# Calculated change in volume per atom and distance to the site's neighbours of point defects in crystals that contain gallium

The table lists 10 point defects in crystals that contain gallium. For each, it gives the change in volume per atom and distance to the site's neighbours. The values were calculated with rev-vdW-DF2 in VASP.

```
crystal	crystal structure	defect	change in volume (%)	mean distance to neighbours (Å)
GaS	R-3m	12.5% C	-4.342	1.9942
GaTe	P-6m2	P-doped, cell of 32 atoms	-3.221	2.3828
Ga2AsBr	R3m	14.3% S, −0.5% biaxial strain in the (0001) plane	-2.418	2.4135
GaIn3Se4	P3m1	Zn-doped, cell of 32 atoms	-1.080	2.5468
Ga8Se5S3	P3m1	4.17% Si	-0.609	2.3937
GaTlTeSe	R3m	Br-doped, cell of 28 atoms	0.021	2.7365
Ga4TeSe3	P6_3mc	4.17% Ge	0.297	2.5792
GaSe	P-6m2	Nb-doped, cell of 32 atoms	0.559	2.5306
Ga8Te3Se5	P3m1	20% Sb	1.129	2.7265
Ga3InSe3S	P3m1	Sn-doped, cell of 32 atoms	2.336	2.6936
```

We saw a tendency in the table. Where the change in volume per atom was larger, the distance to the site's neighbours was mostly larger too. Compare Nb-doped GaSe with Br-doped GaTlTeSe. The change in volume per atom of Nb-doped GaSe was 0.559 %, that of Br-doped GaTlTeSe was 0.021 %. The distance to the site's neighbours came to 2.5306 Å and 2.7365 Å. So the distance to the site's neighbours of Nb-doped GaSe was smaller, against the tendency. Of all the crystals, Sn-doped Ga3InSe3S reached the largest change in volume per atom: 2.336 %. GaS with 12.5% C had the smallest change in volume per atom: −4.342 %. Among the crystals that contain selenium, 7 in all, the change in volume per atom averaged 0.379 %. The remaining crystals averaged −3.327 %.